## Calculated band gaps of crystals that contain magnesium

For this exercise we computed the band gaps of 6 crystals that contain magnesium with PBEsol, using the unnamed code, and collected the results in the following table. The column with the mean atomic mass is derived from the formula and does not come from the calculations.

```
crystal,band gap (eV),mean atomic mass (u)
MgI2 (R-3m),3.2,92.7
MgSe (F-43m),2.5,51.6
Mg9BiSb5 (P31m),0.2,69.1
MgSi3 (I4/mmm),0.0,27.1
MgSi (P4/mmm),0.0,26.2
Mg2Sn (cubic Laves),0.0,55.8
```

On the whole, the band gap rises along with the mean atomic mass: where the mean atomic mass is higher, the band gap is usually larger too. You can see an exception in Mg9BiSb5 and MgSe: Mg9BiSb5 has the higher mean atomic mass of the two, 69.1 u compared with 51.6 u, and still its band gap (0.2 eV) is smaller than that of MgSe (2.5 eV).